The table holds 15 crystals of four elements. It lists their mean nearest-neighbour distance, minimum optical phonon frequency and formation energy. UPET 0.3.1 was used to compute these with PET-OMat-S. The mean atomic mass is not a calculated result. It follows from the formula.

```
crystal	structure	mean nearest-neighbour distance (Å)	min. optical phonon at Γ (cm⁻¹)	formation energy (eV/atom)	mean atomic mass (u)
Ga2B2AsN3	Pmm2	1.772	-63.69	-0.25	35
Co2AgPd2Si5	P4mm	2.527	-52.33	-0.16	58
NaAgB2S4	I422	2.130	-49.11	-0.41	35
CoCu2AuP2	Pmn2_1	2.289	31.30	-0.06	74
CdW6PbSe6	P-6	2.751	32.14	-0.17	135
GaInBiP	Pmm2	2.579	44.98	-0.05	106
NbMn2AlS6	R3	2.407	50.23	-0.77	42
Y3Sc2InN6	P3m1	2.362	69.02	-1.47	46
Al6CuPt3Rh2	Cmmm	2.638	70.22	-0.88	85
Co3NiCu3Ag	P-6m2	2.509	82.82	0.22	67
NiPdBiSb	P3m1	2.672	94.47	-0.24	124
Ti4AlGeC2	P-6m2	2.293	99.11	-0.79	39
Sc4Al3InN8	C2/m	2.129	100.74	-1.34	30
Y2FeRuSi2	P-4m2	2.573	121.62	-0.72	65
Al2BAsN4	Pm	1.765	132.94	-0.54	24
```

Crystals with a larger mean nearest-neighbour distance mostly have a higher mean atomic mass as well. This is a tendency, not a strict rule. An exception: Co2AgPd2Si5 has a mean nearest-neighbour distance of 2.527 Å, above the 2.289 Å of CoCu2AuP2. Its mean atomic mass, 58 u, is lower than the 74 u of CoCu2AuP2. The mean nearest-neighbour distance ranges from 1.765 Å to 2.751 Å. The low end is Al2BAsN4. The high end is CdW6PbSe6. Negative entries in the phonon table are imaginary frequencies. Such a frequency shows that the crystal is not stable in the given structure. Some of these crystals exist only on paper. Whether all of them can be made is not shown by such calculations.